Results for films that contain zirconium: work function and density of states near the Fermi level

We computed work function and density of states near the Fermi level with LDA in CP2K for 11 films that contain zirconium, and the table gives the results. The geometries come from an earlier relaxation with r2SCAN.

```
crystal          crystal structure    film  work function (eV)  DOS within 0.2 eV of the Fermi level (states/eV per atom)
ZrAg(110)                   P4/nmm   9.7 Å                 4.4                                                      0.814
ZrNi(010)                     Cmcm  19.7 Å                 3.8                                                      0.839
ZrS(10-10)               NiAs type  11.6 Å                 4.1                                                      0.533
ZrB2(11-20)                 P6/mmm   6.3 Å                 4.3                                                      0.407
ZrVC2(11-20)                  R-3m   6.2 Å                 3.8                                                      0.437
ZrTi2CN2(110)                 I4mm   4.4 Å                 3.2                                                      0.478
ZrC(001)                 rock salt  11.7 Å                 4.5                                                      0.181
ZrFe6Ge4(0001)                R-3m  13.1 Å                 4.9                                                      0.874
Zr6ZnSb2(10-10)              P-62m  13.2 Å                 4.0                                                      1.007
Zr6GeBi2(10-10)              P-62m  19.8 Å                 4.1                                                      0.687
ZrTiN2(11-20)                P-6m2   6.1 Å                 3.7                                                      0.540
```

The work function and the density of states near the Fermi level appear to vary independently across this table.